Effective electron mass and minimum direct gap of crystals that contain hydrogen

This file holds effective electron mass and minimum direct gap for 7 crystals that contain hydrogen. The values come from PBEsol calculations run in VASP 6.6.1. Before these calculations, all structures had been relaxed with PBE. The mean atomic mass is not a calculated result. It follows from the formula.

```
crystal,structure,mean atomic mass (u),electron mass (mₑ),minimum direct gap (eV)
Sc2P3H3O9,P6_3/m,19,1.88,4.66
BaTiH2S2,Pmm2,42,0.48,0.60
NaZr2HO5,Cm,32,1.40,3.20
Ga2P3H3O9,P6_3/m,22,0.78,5.15
NbBiH2O6,R-3,40,0.86,1.20
Rb2KScH6,Fm-3m,26,0.77,2.78
BaTiH2Se2,Pmm2,58,0.62,0.60
```

For the 4 crystals that contain oxygen, the minimum direct gap averages 3.55 eV. For the remaining crystals it averages 1.33 eV. Sorting by mean atomic mass roughly reverses the order by minimum direct gap. Crystals with a higher mean atomic mass mostly have a smaller minimum direct gap. One exception is NaZr2HO5. It has a higher mean atomic mass than Rb2KScH6 (32 u against 26 u), but its minimum direct gap is larger (3.20 eV against 2.78 eV).